The table below gives the band gap, density and formation energy for 6 crystals of space group P-3m1. All numbers come from MS1 calculations run in VASP.

```
crystal,band gap (eV),density (g/cm³),formation energy (eV/atom)
ZrNbC2,0.00,7.2,-0.71
SrAg2Te2,1.10,6.4,-0.78
SrAg2Se2,0.87,6.1,-0.89
SrAg2S2,1.23,5.4,-0.91
Bi2O3,1.20,10.0,-1.07
Y2O3,4.68,5.5,-3.70
```

Among these crystals, the formation energy is highest for ZrNbC2, with -0.71 eV/atom. It is lowest for Y2O3, with -3.70 eV/atom. The formation energy and the band gap seem to move in opposite directions. There may be exceptions to this. The trend does not hold for SrAg2Te2 and SrAg2Se2. SrAg2Te2 has a formation energy of -0.78 eV/atom, while SrAg2Se2 has -0.89 eV/atom. However, SrAg2Te2 has a band gap of 1.10 eV, which is larger than the 0.87 eV of SrAg2Se2. I split the table into two groups. The 3 crystals that contain strontium have a mean formation energy of -0.86 eV/atom. For the rest, the mean is -1.83 eV/atom. The crystals SrAg2S2 -0.91 eV/atom, SrAg2Se2 -0.89 eV/atom, SrAg2Te2 -0.78 eV/atom differ in only one element. This element moves down the group, and the formation energy increases each time.